**Calculated minimum direct gap and volume per atom of crystals that contain sulfur**

We calculated the minimum direct gap and volume per atom of 13 crystals that contain sulfur with PBEsol, using GPAW, and collected the results in the table below. The mean atomic mass is set by the formula alone, not by the calculations.

```
crystal           minimum direct gap (eV)  volume per atom (Å³)  mean atomic mass (u)
BaSnS2 (R-3m)                        1.25                28.017                 80.04
Cd3HgS4 (Pm)                         0.63                24.864                 83.26
KFeS2 (C2/c)                         0.63                22.899                 39.77
MgZnSeS (Pmm2)                       1.96                22.466                 50.18
Ge2TeS (R3m)                         0.33                22.406                 76.23
Ge6TeSe3S2 (P1)                      0.18                21.879                 72.03
SiS2 (I-42d)                         2.96                21.657                 30.74
Al2S3 (R3)                           1.97                20.960                 30.03
LiAgP2S6 (C2)                        1.47                20.206                 36.91
Lu2S3 (Pnma)                         0.44                19.567                 89.22
Mg3SeS2 (I4/mmm)                     2.76                18.337                 36.00
ZnCu2SiS4 (I-4)                      1.57                17.677                 43.60
Fe2GeSeS2 (Pc)                       0.35                14.209                 54.57
```

The mean atomic mass mostly goes down as the minimum direct gap goes up. The tendency does not hold for BaSnS2 and Fe2GeSeS2. With 1.25 eV, BaSnS2 has a larger minimum direct gap than Fe2GeSeS2 (0.35 eV), while its mean atomic mass, 80.04 u, is higher than that of Fe2GeSeS2 (54.57 u).

Whether every one of these crystals can actually be made is beyond what these calculations show. Some exist only on paper.